The table lists the minimum direct gap and electron affinity of 10 films that contain germanium, calculated with HSE06 in the unnamed plane-wave code. All structures had been relaxed beforehand with PBEsol.

```
crystal	crystal structure	film	minimum direct gap (eV)	electron affinity (eV)
LiGeBO4(100)	I-4	9.0 Å	5.270	3.21
GeTe2O6(010)	P2_1/c	13.8 Å	3.878	3.79
GeO2(0001)	P3_121	5.7 Å	3.569	5.80
MgCd3Ge4N8(010)	–	14 Å, Mg at the surface	2.319	3.93
CdGeN2(010)	–	14 Å, Cd at the surface	2.267	4.29
Cd3HgGe4N8(010)	–	14 Å, Hg at the surface	2.264	4.40
ZnCd3Ge4N8(010)	–	14 Å, Zn at the surface	2.258	4.59
Ge3Cl(111)	–	10 Å, H-capped, Cl at the surface	1.004	5.37
Ge3Br(111)	–	10 Å, H-capped, Br at the surface	0.973	4.91
Ge3F(111)	–	10 Å, H-capped, F at the surface	0.939	6.73
```

Compared pair by pair, the crystal whose electron affinity is larger usually has the smaller minimum direct gap. GeO2(0001) and Cd3HgGe4N8(010) run counter to this tendency. The electron affinity of GeO2(0001) (5.80 eV) exceeds that of Cd3HgGe4N8(010) (4.40 eV), whereas the minimum direct gap of GeO2(0001) (3.569 eV) is larger than that of Cd3HgGe4N8(010) (2.264 eV). For the 3 entries that contain oxygen, the mean minimum direct gap comes to 4.239 eV. The other entries average 1.718 eV. LiGeBO4(100) has the largest minimum direct gap in the table, 5.270 eV, and Ge3F(111) has the smallest minimum direct gap, 0.939 eV.